## Calculated electron affinity, ionisation energy and band gap of single layers

The electron affinity, ionisation energy and band gap in this table rest on calculations with MS2 in GPAW and cover 16 single layers. A separate method, PBEsol, supplies the relaxed crystal structures used here.

\begin{tabular}{lrrr}
\hline
crystal & electron affinity (eV) & ionisation energy (eV) & band gap (eV) \\
\hline
PbO & 2.01 & 4.851 & 2.840 \\
SnO & 2.56 & 5.757 & 3.193 \\
MgZnCl4 & 2.60 & 8.091 & 5.489 \\
SnSe & 3.38 & 4.201 & 0.821 \\
WS2 & 3.84 & 5.839 & 2.001 \\
P & 3.98 & 5.244 & 1.267 \\
SnBr2 & 4.09 & 6.469 & 2.374 \\
WMoS4 & 4.12 & 5.960 & 1.839 \\
GeBi2Te4 & 4.19 & 5.227 & 1.034 \\
SnBi2Te4 & 4.35 & 5.129 & 0.778 \\
MgHgCl4 & 4.47 & 7.789 & 3.322 \\
CrSiTe3 & 4.49 & 5.110 & 0.625 \\
CrSnTe3 & 4.66 & 4.962 & 0.303 \\
CrGeTe3 & 4.68 & 5.026 & 0.341 \\
GeSnSe4 & 5.45 & 5.915 & 0.464 \\
TiS2 & 6.02 & 7.057 & 1.040 \\
\hline
\end{tabular}

As a rule, the electron affinity is smaller where the band gap is larger, with some exceptions. MgHgCl4 runs against this trend. Its band gap is larger than that of SnSe (3.322 eV against 0.821 eV), yet its electron affinity is larger (4.47 eV against 3.38 eV).